Calculations with r2SCAN, carried out in the unnamed plane-wave code, provide the product of resistivity and mean free path, volume per atom and Drude plasma energy of the 16 crystals of two elements listed in the table below.

```
crystal,resistivity × mean free path (×10⁻¹⁶ Ω m²),volume per atom (Å³),Drude plasma energy (eV)
CaSi2 (CdI2 type),39.4,21.431,2.957
WP2 (C2/m),27.7,14.702,2.877
Au5Sn (R32),12.4,18.386,6.566
PtSn2 (Pnnm),11.2,23.289,6.181
RhO2 (rutile),11.2,10.353,3.692
ZrCl2 (fluorite),11.0,21.114,2.476
LiCd (Fd-3m),10.1,18.569,7.462
Nb3Cu (Cmmm),8.6,16.476,5.846
IrW (P4/mmm),8.3,14.883,7.372
MgRh (CsCl type),7.7,14.750,7.197
Cu5Ag (P4/mmm),7.4,12.457,8.736
NiCu3 (P4/mmm),7.1,11.135,6.575
TaC (rock salt),7.0,11.105,8.436
InCu2 (P4/nmm),7.0,15.496,9.409
AuPt2 (I4/mmm),6.7,15.995,6.322
PtRh (P4/mmm),3.3,14.498,9.127
```

On the whole, the product of resistivity and mean free path is smaller where the Drude plasma energy is higher. LiCd departs from this tendency: its Drude plasma energy is higher than that of AuPt2 (7.462 eV against 6.322 eV), yet its product of resistivity and mean free path is larger (10.1 ×10⁻¹⁶ Ω m² against 6.7 ×10⁻¹⁶ Ω m²).